Below are 8 crystals that contain antimony with their maximum zone-centre phonon frequency without LO shift, minimum optical phonon frequency and density. I computed every value in tblite 0.8.0 at the GFN1-xTB level.

```
crystal              max. phonon at Γ, no LO shift (cm⁻¹)  min. optical phonon at Γ (cm⁻¹)  density (g/cm³)
Al6SbAs5 (P3m1)                                     410.5                            −29.2             4.09
Ga4SbAs3 (Pmm2)                                     225.0                             37.9             5.13
In4SbAs2P (Amm2)                                    326.3                            −40.2             5.42
Ga5InSbAs5 (P3m1)                                   256.2                             23.5             5.31
Al3Ga2SbAs4 (I-4m2)                                 371.1                            −27.1             4.56
Ga3SbAs3P (Pm)                                      333.6                             32.6             5.32
Al3GaSbAs3 (Pmm2)                                   373.9                            −38.5             4.46
Al4Ga2SbAs5 (P3m1)                                  397.0                            −25.3             4.45
```

Most crystals with a higher density come out with a lower maximum zone-centre phonon frequency without LO shift. Against this tendency, the maximum zone-centre phonon frequency without LO shift of In4SbAs2P (326.3 cm⁻¹) is higher than that of Ga4SbAs3 (225.0 cm⁻¹), although In4SbAs2P has a higher density (5.42 g/cm³ against 5.13 g/cm³). For the 4 crystals that contain aluminium, the density averages 4.39 g/cm³, against 5.29 g/cm³ for the remaining ones.

I write imaginary frequencies with a minus sign. A structure with such a frequency is not stable in the form shown here.